### Calculated values of maximum shift of a host atom and defect formation energy for point defects in crystals that contain zirconium

For 14 point defects in crystals that contain zirconium, the table gives the maximum shift of a host atom and defect formation energy. The values come from calculations with PET-MAD-S 1.6, carried out in UPET 0.3.1.

```
crystal    crystal structure                                                defect  max. shift of a host atom (Å)  defect formation energy (eV)
ZrHf4C5                 R-3m            Hf vacancy (site 1 of 2), cell of 29 atoms                          0.102                           9.4
ZrTa3C4                Pm-3m                          Ta vacancy, cell of 31 atoms                          0.081                           5.0
Zr2Hf2CN3               Imm2    Hf vacancy (next to 2 C and 4 N), cell of 31 atoms                          0.114                           4.1
Zr4CN3                 Pm-3m                           N vacancy, cell of 31 atoms                          0.043                           3.4
ZrHfTiN3                P3m1   N vacancy (next to 3 Hf and 3 Ti), cell of 23 atoms                          0.056                           3.2
ZrPtSi                  Pnma                          Pt vacancy, cell of 23 atoms                          0.101                           3.0
ZrTiInC                P-6m2  In vacancy (next to 6 In and 6 Zr), cell of 31 atoms                          0.025                           2.5
Zr4Hf3Sn                Pmm2            Hf vacancy (site 3 of 3), cell of 31 atoms                          0.060                           2.5
ZrVP                    Pnma                           V vacancy, cell of 23 atoms                          0.065                           2.0
ZrTe                 WC type                   Te-on-Zr antisite, cell of 36 atoms                          0.463                           1.7
ZrTa4C5                 R-3m             C vacancy (site 2 of 3), cell of 39 atoms                          0.067                           1.2
Sr3Mg2Zr3              P-4m2            Mg vacancy (8-fold site), cell of 31 atoms                          0.698                           0.9
ZrTiSi4                 F222                      B interstitial, cell of 37 atoms                          0.328                          −0.2
ZrTi3Si8                Amm2     Zr-on-Ti antisite (site 1 of 2), cell of 36 atoms                          0.080                          −0.2
```

At 0.698 Å, the maximum shift of a host atom of the Mg vacancy in Sr3Mg2Zr3 is the largest in the table. At the other end stands the In vacancy in ZrTiInC, with 0.025 Å. The defect formation energy and the maximum shift of a host atom show no clear relation in this table. The defects are taken as neutral. Any atom added or removed is exchanged with its pure element.